### Table of density of states near the Fermi level, work function and surface energy for films with (10-11) faces

Below are the density of states near the Fermi level, work function and surface energy of 7 films with (10-11) faces. The calculations used PBEsol as implemented in the unnamed code.

| crystal | crystal structure | film | DOS within 0.2 eV of the Fermi level (states/eV per atom) | work function (eV) | surface energy (J/m²) |
|---|---|---|---|---|---|
| Ag(10-11) | P6_3/mmc | 6.6 Å | 0.33 | 4.57 | 1.10 |
| AgAu4(10-11) | R-3m | 9.9 Å | 0.30 | 5.05 | 1.18 |
| ThCu2(10-11) | P6/mmm | 10.1 Å | 0.83 | 3.24 | 1.35 |
| ZrO(10-11) | P-62m | 7.8 Å | 0.37 | 3.26 | 1.73 |
| TiO(10-11) | P-62m | 9.5 Å | 0.46 | 3.51 | 1.77 |
| Zr3O2(10-11) | R-3c | 11.5 Å | 0.54 | 2.95 | 1.87 |
| AlGaFe3(10-11) | R-3m | 16.7 Å | 0.75 | 4.38 | 2.08 |

- ThCu2(10-11) has the highest density of states near the Fermi level in the table, 0.83 states/eV per atom, and AgAu4(10-11) has the lowest density of states near the Fermi level, 0.30 states/eV per atom.
- Compared pair by pair, the crystal whose density of states near the Fermi level is higher usually has the smaller work function.
- AlGaFe3(10-11) and ZrO(10-11) run counter to this tendency. The density of states near the Fermi level of AlGaFe3(10-11) (0.75 states/eV per atom) exceeds that of ZrO(10-11) (0.37 states/eV per atom), whereas the work function of AlGaFe3(10-11) (4.38 eV) is larger than that of ZrO(10-11) (3.26 eV).